Density and density of states near the Fermi level of crystals that contain niobium

This table gives calculated density and density of states near the Fermi level of 17 crystals that contain niobium. The calculations were done with rev-vdW-DF2 in CP2K 2026.2.

| crystal | density (g/cm³) | DOS within 0.2 eV of the Fermi level (states/eV per atom) |
|---|---|---|
| NbSnS4 (P2/m) | 4.266 | 0.45 |
| NbSnSe2S2 (P3m1) | 5.362 | 0.56 |
| HfNbS4 (P2/m) | 5.414 | 0.40 |
| NbSi2 (I4/mmm) | 5.524 | 0.32 |
| RbNb2O5 (Cmmm) | 5.665 | 0.22 |
| ScNbTe2Se2 (P-6m2) | 5.762 | 1.03 |
| NbSnSe4 (C2/m) | 5.832 | 0.44 |
| NbMoSe3S (P3m1) | 6.080 | 0.46 |
| HfNbVSi6 (P2) | 6.187 | 0.27 |
| NbMoSe4 (P-6m2) | 6.479 | 0.47 |
| NbInTe2Se2 (P-6m2) | 6.492 | 1.21 |
| Ti2NbMoN4 (P2/m) | 7.071 | 0.47 |
| HfTi2NbN4 (P2/m) | 8.470 | 0.43 |
| HfTiNb2N4 (P2/m) | 9.155 | 0.40 |
| TaNb2C3 (Immm) | 9.924 | 0.33 |
| TaNbC2 (R-3m) | 11.056 | 0.34 |
| NbW2 (Fmmm) | 15.446 | 0.45 |

The density ranges from 4.266 g/cm³ for NbSnS4 to 15.446 g/cm³ for NbW2. Knowing the density of a crystal in this table says little about its density of states near the Fermi level. Crystals that contain sulfur, 4 in number, average 5.280 g/cm³ in density, compared with 7.928 g/cm³ for the rest.

Not every crystal here is known to exist outside calculations, and this kind of calculation does not show which ones can be made.